## Computed values of volumes per atom for crystals of space group Pm-3m

The volumes per atom of 10 crystals of space group Pm-3m were calculated with PBE by means of VASP. The values are reported in the table below. The mean atomic mass is included for comparison. It is obtained from the formula rather than from the calculations. The densities from PBE are usually slightly too low, because the volumes it gives are usually slightly larger than measured.

```
crystal	mean atomic mass (u)	volume per atom (Å³)
Zn3Bi2	123	30.2
W4P3	118	16.1
Hf2As3	116	25.5
Hf3F2	115	18.4
AlFe4	50	15.7
K3Ca3Se	45	52.2
TaAl3N4	40	9.4
LuAl3N4	39	10.2
Zn3N4	36	10.7
AlB3P4	23	11.7
```

Among the crystals listed, K3Ca3Se has the largest volume per atom, at 52.2 Å³, whereas the smallest volume per atom, 9.4 Å³, belongs to TaAl3N4. The mean atomic mass tends to be higher where the volume per atom is larger. The tendency does not hold for K3Ca3Se and W4P3. Here K3Ca3Se has the larger volume per atom (52.2 Å³, against 16.1 Å³ for W4P3), but its mean atomic mass, 45 u, is lower than the 118 u found for W4P3. When the 3 crystals that contain nitrogen are taken separately, their volumes per atom average 10.1 Å³. The other crystals average 24.3 Å³.